# Table of band gaps for crystals that contain barium

For 13 crystals that contain barium, the table gives the band gaps as calculated with SCAN in VASP. We relax the crystal structures with PBEsol before these calculations. The column for mean atomic mass comes from the formula alone.

```
crystal            structure  mean atomic mass (u)  band gap (eV)
BaCa2Sn3O9            P4/mmm                    48           2.04
BaHfIr6Si4            P6/mmm                   132           0.00
BaTi2PbO6               Pmm2                    54           2.42
BaAg2As2              I4/mmm                   101           0.00
BaSrTi2O6               Pmm2                    42           2.23
BaPbBr6                 R-3m                   103           0.00
BaCaHf2O6               Amm2                    63           4.30
BaS2                    C2/c                    67           1.85
BaHgTe2                 R-3m                   148           0.42
Ba2ZrPbO6               I4/m                    67           2.59
Ba2Si                   Pnma                   101           0.00
BaTiCO                  P3m1                    53           1.48
BaPbO3      cubic perovskite                    79           0.00
```

Crystals with a larger band gap mostly have a lower mean atomic mass. The tendency does not hold for Ba2ZrPbO6 and BaTiCO. With 2.59 eV against 1.48 eV, Ba2ZrPbO6 has the larger band gap, yet its mean atomic mass (67 u) is higher than that of BaTiCO (53 u).

We see the same break for BaCaHf2O6 compared with BaCa2Sn3O9. The band gap of BaCaHf2O6 is larger, at 4.30 eV against 2.04 eV for BaCa2Sn3O9, while its mean atomic mass is higher, at 63 u against 48 u. A mean band gap of 2.15 eV holds for the 7 crystals that contain oxygen, against 0.38 eV for the remaining ones.